### Table of maximum atomic spin moments for crystals that contain copper

I have now computed maximum atomic spin moments for 17 crystals that contain copper with PBE, running Quantum ESPRESSO 7.5, and the results are collected in the following table. The mean atomic mass in the table is not a calculated result. It follows directly from the formula of each crystal.

```
crystal	max. spin moment of an atom (μB)	mean atomic mass (u)
LiFe2CuO6 (R32)	1.977	27.8
VCr4CuS8 (F-43m)	2.639	41.4
Co2CuGe2 (Pmma)	0.378	65.3
GaInCuO4 (R3m)	0.629	44.6
MnCuTe2 (P-3m1)	3.921	93.4
Ni2CuIr (P4/mmm)	0.614	93.3
Ni5Cu3 (I4/mmm)	0.469	60.5
KCuBi2O6 (R32)	0.122	61.7
Li2CuWMoO8 (P1)	0.595	37.3
Li2CuMo2O8 (P-1)	0.584	30.6
CuRh (Pmma)	0.632	83.2
CoCuAu2Pd2 (Pm)	2.045	121.5
CdCu2SiO4 (P-3m1)	0.000	41.4
Li3CuF6 (P2_1/c)	1.110	19.8
CuF2 (P2_1/c)	0.723	33.8
CuPd2Rh3 (P-62m)	0.475	97.5
AlCo2Cu2 (I4/mmm)	0.757	54.4
```

As far as these results go, there is no clear link between mean atomic mass and maximum atomic spin moment. Although MnCuTe2 (93.4 u) and Ni2CuIr (93.3 u) are nearly equal in mean atomic mass, they differ clearly in maximum atomic spin moment, with 3.921 μB and 0.614 μB respectively. MnCuTe2 comes out with the largest maximum atomic spin moment in the table, 3.921 μB, while the smallest maximum atomic spin moment, 0.000 μB, belongs to CdCu2SiO4.